## Computed mean nearest-neighbour distance and formation energy of crystals that contain lithium

Each row is one of 16 crystals that contain lithium. The columns hold the mean nearest-neighbour distance and formation energy. We calculated them in VASP 6.6.1 with PBEsol. A calculated crystal is not always a real one. Calculations of this kind do not show whether all of these can be made, and some exist only on paper.

```
crystal	structure	mean nearest-neighbour distance (Å)	formation energy (eV/atom)
LiTi2Se4	spinel	2.448	-1.147
Na2LiSb	P6_3mc	2.916	-0.441
Li2HfO3	C2/m	2.094	-2.884
LiMnPO4	R-3	1.660	-2.093
Li2Lu	cubic Laves	3.008	0.151
LiSnH3	P4mm	2.020	0.181
Na7LiO4	P-43m	2.329	-1.278
NaLiTi4O8	F-43m	2.006	-2.902
LiInFe4O8	F-43m	2.004	-1.325
LiIn2Cu	F-43m	2.867	-0.021
CaLi2Ta2O7	I4/mmm	2.025	-2.858
LiCdC12	P6/mmm	1.659	0.033
LiMgN	P4_2/mmc	2.157	-0.660
NaLiB2H8	Amm2	1.372	-0.300
LiSbTe2	Imma	2.990	-0.415
Li2TaSbS6	R3	2.417	-0.688
```

The highest formation energy belongs to LiSnH3 (0.181 eV/atom). The lowest formation energy belongs to NaLiTi4O8 (-2.902 eV/atom). Sort the crystals by the mean nearest-neighbour distance, and the formation energy shows no clear pattern. The mean nearest-neighbour distance of LiSnH3 is 2.020 Å, that of LiInFe4O8 is 2.004 Å. These are close. Yet the formation energy is 0.181 eV/atom for LiSnH3 and -1.325 eV/atom for LiInFe4O8.